The following table gathers calculated density, elastic constant C33 and elastic constant C44 for 13 crystals of space group P4/mmm. The calculations were performed in MACE 0.3.16 at the MACE-MPA-0 level.

| crystal | density (g/cm³) | C33 (GPa) | C44 (GPa) |
|---|---|---|---|
| K2WCl2F4 | 3.5 | 59 | 3.27 |
| Y2PBr2Cl | 3.8 | 160 | 10.48 |
| VCuSO2 | 4.2 | 138 | 19.06 |
| Mg5ZnSe6 | 4.4 | 110 | 41.75 |
| YTiSO2 | 4.6 | 165 | 24.46 |
| ZrZn4Sb2P2 | 5.4 | 130 | 18.63 |
| LuTiSO2 | 6.7 | 151 | 11.75 |
| TiZnCo6C2 | 7.8 | 380 | 66.91 |
| Ti2ZnPt | 9.4 | 177 | 70.25 |
| FePd | 9.6 | 236 | 96.05 |
| TaCrN2 | 11.1 | 474 | 5.63 |
| TaCo2Ag | 12.4 | 280 | 119.85 |
| FeCo2Pt3 | 15.3 | 296 | 128.10 |

The elastic constant C44 is highest for FeCo2Pt3, with 128.10 GPa, and lowest for K2WCl2F4, with 3.27 GPa. On the whole, crystals with a higher density also have a higher elastic constant C44, though the tendency is not without exceptions. Compare TaCrN2 with Mg5ZnSe6. With 11.1 g/cm³ against 4.4 g/cm³, TaCrN2 has a higher density, yet its elastic constant C44 of 5.63 GPa is lower than the 41.75 GPa of Mg5ZnSe6. A mean elastic constant C44 of 104.95 GPa is found for the 3 crystals that contain cobalt, and one of 30.13 GPa for the remaining crystals.